## Computed Fermi velocity and volume per atom for crystals of space group F-43m

Listed below are 9 crystals of space group F-43m with their Fermi velocity and volume per atom, each worked out in SIESTA 5.4.2 with PBE. With PBE, volumes are usually a bit larger than the measured values, and the densities correspondingly a bit too low.

```
crystal   mean Fermi velocity (×10⁵ m/s)  volume per atom (Å³)
AlNiCu2                              8.0                 12.00
InNiCu2                              8.0                 13.86
AlCuAgRh                             6.8                 14.66
NiCuPdSn                             6.5                 14.86
Li2AuGe                              9.7                 15.36
InNiCuSn                             6.9                 18.05
LaCdCuPt                             5.9                 21.23
LaCdCuPd                             5.5                 21.27
K2InTl                               5.5                 34.47
```

Of all the crystals in the table, K2InTl has the largest volume per atom at 34.47 Å³, while AlNiCu2 has the smallest volume per atom at 12.00 Å³. If you sort the crystals by Fermi velocity, the volume per atom generally falls as you go, if not at every single step. Li2AuGe goes against this: its Fermi velocity is higher than that of AlCuAgRh (9.7 ×10⁵ m/s against 6.8 ×10⁵ m/s), yet its volume per atom is larger (15.36 Å³ against 14.66 Å³). The mean volume per atom is 14.69 Å³ among the 4 crystals that contain nickel, compared with 21.40 Å³ among the rest.